## Table of lattice parameter a and density for crystals with the rock-salt structure

This table holds calculated values, not measured ones: the lattice parameter a and density of 9 crystals with the rock-salt structure, obtained with RPBE+D3 in VASP. Unlike the other columns, the mean atomic mass follows from the formula alone.

```
crystal  a (Å)  mean atomic mass (u)  density (g/cm³)
ErBi      6.39                 188.1             9.56
PbSe      6.25                 143.1             7.79
PbTe      6.60                 167.4             7.73
CdO       4.82                  64.2             7.59
NiO       4.24                  37.3             6.52
InTe      6.30                 121.2             6.45
CsI       8.04                 129.9             3.32
KI        7.29                  83.0             2.85
KBr       6.82                  59.5             2.49
```

A higher mean atomic mass usually goes with a higher density here. CsI and CdO go against this: with 129.9 u against 64.2 u, CsI has the higher mean atomic mass, while its density (3.32 g/cm³) is lower than that of CdO (7.59 g/cm³). I find CsI less dense than CdO even though its atoms are heavier. Each atom occupies 64.96 Å³, against 14.04 Å³ in CdO, and this outweighs the extra mass. Another case I want to point out involves KI and NiO. I obtain a mean atomic mass of 83.0 u for KI and 37.3 u for NiO, so KI has the higher mean atomic mass. The density of KI, however, is lower, with 2.85 g/cm³ for KI against 6.52 g/cm³ for NiO. Compared with NiO, KI has the heavier atoms and still the lower density, because its volume per atom of 48.33 Å³ exceeds the 9.51 Å³ of NiO.